### Calculated formation energy, mean nearest-neighbour distance and density of crystals of space group P-42m

We calculated the formation energy, mean nearest-neighbour distance and density of 9 crystals of space group P-42m. The method was MACE-MPA-0, and the program was MACE. The results are in the table. We did not calculate the mean atomic mass. We read it off the chemical formula.

| crystal | formation energy (eV/atom) | mean nearest-neighbour distance (Å) | density (g/cm³) | mean atomic mass (u) |
|---|---|---|---|---|
| AlGa2InP4 | −0.414 | 2.4204 | 3.8 | 50.64 |
| CaCdSn6S8 | −0.454 | 2.7184 | 3.6 | 70.08 |
| Li7MnAs4 | −0.495 | 2.4944 | 2.9 | 33.60 |
| In2CdSe4 | −0.590 | 2.6562 | 5.1 | 93.99 |
| Zn4TeSeO2 | −0.877 | 2.1877 | 5.7 | 62.51 |
| CaZnCd2O4 | −1.688 | 2.1071 | 5.1 | 49.28 |
| Ba3SrSn4O12 | −2.333 | 2.2277 | 6.7 | 58.32 |
| Zr3HfO8 | −3.537 | 2.0736 | 6.9 | 48.35 |
| ZrHf3O8 | −3.637 | 2.0601 | 9.2 | 62.89 |

The largest mean nearest-neighbour distance belonged to CaCdSn6S8. It came to 2.7184 Å. The smallest belonged to ZrHf3O8, at 2.0601 Å. We saw a tendency in the table. Where the formation energy was higher, the mean nearest-neighbour distance was mostly larger too. An exception appeared with AlGa2InP4. Its formation energy of −0.414 eV/atom exceeded the −0.590 eV/atom of In2CdSe4. Its mean nearest-neighbour distance of 2.4204 Å was nonetheless smaller than that of In2CdSe4, which was 2.6562 Å.